# Computed electronic permittivity and maximum zone-centre phonon frequency without LO shift of crystals of space group I-42m

This record gives calculated electronic permittivity and maximum zone-centre phonon frequency without LO shift for 13 crystals of space group I-42m. The calculations were run in VASP 6.6.1 with PBEsol.

```
crystal	electronic relative permittivity	max. phonon at Γ, no LO shift (cm⁻¹)
SrTi2PbO6	7.50	803.6
ZnGa2S4	6.29	360.7
NaAg2PS4	6.18	509.2
Mg2AlAgSe4	5.82	350.3
SrLi2SnS4	5.35	374.3
Li2ZnSnS4	5.29	388.2
ZrHf2SnO8	5.22	698.7
YScAl2O6	4.67	820.7
K2CdSiS4	4.17	517.8
Cs3NbO8	3.04	910.3
Na3NbO8	2.91	905.5
Rb3NbO8	2.84	913.3
K3NbO8	2.82	912.9
```

Of all entries, Rb3NbO8 had the highest maximum zone-centre phonon frequency without LO shift (913.3 cm⁻¹) and Mg2AlAgSe4 the lowest (350.3 cm⁻¹). Crystals with a higher electronic permittivity generally had a lower maximum zone-centre phonon frequency without LO shift. SrTi2PbO6 and SrLi2SnS4 went against this trend. SrTi2PbO6 had the higher electronic permittivity of the two (7.50 against 5.35), yet its maximum zone-centre phonon frequency without LO shift was higher: 803.6 cm⁻¹ against 374.3 cm⁻¹. Down the series Na3NbO8 905.5 cm⁻¹, K3NbO8 912.9 cm⁻¹, Rb3NbO8 913.3 cm⁻¹, Cs3NbO8 910.3 cm⁻¹, only one element changed, but the maximum zone-centre phonon frequency without LO shift went up at some steps and down at others. Similar electronic permittivity did not mean similar maximum zone-centre phonon frequency without LO shift here: Li2ZnSnS4 and ZrHf2SnO8 had 5.29 and 5.22, but 388.2 cm⁻¹ and 698.7 cm⁻¹. The 7 crystals that contain oxygen had a mean maximum zone-centre phonon frequency without LO shift of 852.1 cm⁻¹, the others one of 416.8 cm⁻¹.